Germanium-doped crystals: calculated gap between filled and empty levels, distance to the site's neighbours, change in volume per atom and substitution energy

Listed below are 7 germanium-doped crystals together with their gap between filled and empty levels, distance to the site's neighbours, change in volume per atom and substitution energy. These quantities were computed at the r2SCAN level, and the unnamed code was used for all calculations.

\begin{tabular}{lrrrrrr}
\hline
crystal & crystal structure & defect & gap between filled and empty levels (eV) & mean distance to neighbours (Å) & change in volume (\%) & substitution energy (eV) \\
\hline
ZrSiO4 & I4\_1/amd & Ge-doped, cell of 36 atoms & 5.20 & 1.727 & 1.3 & 3.981 \\
Ca2SnO4 & Pbam & Ge-doped, cell of 56 atoms & 3.47 & 1.970 & -1.2 & 0.505 \\
CdCu2SiS4 & Pmn2\_1 & Ge-doped, cell of 32 atoms & 1.25 & 2.241 & 0.9 & 0.983 \\
GaAlP2 & Pmc2\_1 & Ge-doped, cell of 32 atoms & 0.00 & 2.421 & 0.9 & 2.368 \\
TaBiO4 & P-1 & Ge-doped, cell of 24 atoms & 1.26 & 2.425 & -0.6 & 1.488 \\
Ga2InP3 & Cm & Ge-doped, −3.6\% biaxial strain in the (11-20) plane, cell of 24 atoms & 0.00 & 2.442 & 0.7 & 1.685 \\
In2SnTe & I-42d & Ge-doped, cell of 32 atoms & 0.00 & 2.655 & -1.3 & 0.031 \\
\hline
\end{tabular}

A tendency for the distance to the site's neighbours to be smaller in crystals whose gap between filled and empty levels is larger can be seen in the table. A deviation is observed for Ge-doped TaBiO4 compared with Ge-doped CdCu2SiS4. Its gap between filled and empty levels is larger (1.26 eV against 1.25 eV), but its distance to the site's neighbours (2.425 Å) is larger than that of Ge-doped CdCu2SiS4 (2.241 Å). For the 3 crystals that contain oxygen, the gap between filled and empty levels averages 3.31 eV, against 0.31 eV for all other entries.

Only neutral defects are treated here. Their energies are referenced to the pure elements, with which atoms are exchanged.